# Films with (0001) faces: computed density of states near the Fermi level and work function

Calculated values of the density of states near the Fermi level and work function are reported for 15 films with (0001) faces. All calculations were performed with Quantum ESPRESSO at the LDA level. The crystal structures were not relaxed in these calculations but taken from a prior relaxation with PBE.

| crystal | crystal structure | film | DOS within 0.2 eV of the Fermi level (states/eV per atom) | work function (eV) |
|---|---|---|---|---|
| Rh(0001) | hcp | 6.6 Å | 2.18 | 5.67 |
| FeTc(0001) | – | 9 Å, Fe at the surface | 1.93 | 4.82 |
| Ru(0001) | – | 9 Å, Ru at the surface | 1.26 | 5.39 |
| FeCo2(0001) | CdI2 type | 6.2 Å | 1.18 | 5.26 |
| TcW(0001) | – | 9 Å, W at the surface | 1.16 | 5.48 |
| PtRu(0001) | – | 9 Å, Pt at the surface | 0.98 | 5.79 |
| ReTc(0001) | – | 9 Å, Re at the surface | 0.76 | 5.35 |
| Tc(0001) | – | 9 Å, Tc at the surface | 0.73 | 4.99 |
| NbSi2(0001) | – | 13 Å, Nb at the surface | 0.69 | 4.31 |
| TaNb2Si6(0001) | – | 13 Å, Ta at the surface | 0.68 | 4.48 |
| Ti2O3(0001) | R-3c | 4.7 Å | 0.65 | 3.76 |
| TaSiGe(0001) | P3_212 | 13.4 Å | 0.63 | 4.59 |
| In(0001) | – | 14 Å, In at the surface | 0.59 | 4.15 |
| HfNb2Si6(0001) | – | 13 Å, Hf at the surface | 0.58 | 3.83 |
| Nb2MoSi6(0001) | – | 13 Å, Mo at the surface | 0.54 | 4.69 |

A broad positive correlation between work function and density of states near the Fermi level is observed, with a larger work function mostly going together with a higher density of states near the Fermi level. One counterexample is found in PtRu(0001), whose work function is larger than that of FeTc(0001) (5.79 eV against 4.82 eV) while its density of states near the Fermi level is lower (0.98 states/eV per atom against 1.93 states/eV per atom). Another deviation is observed for Nb2MoSi6(0001) relative to Ti2O3(0001). The work function of Nb2MoSi6(0001) is larger, at 4.69 eV compared with 3.76 eV, whereas its density of states near the Fermi level is lower, at 0.54 states/eV per atom compared with 0.65 states/eV per atom. A mean density of states near the Fermi level of 0.62 states/eV per atom is found for the 5 crystals that contain silicon, and of 1.14 states/eV per atom for the others.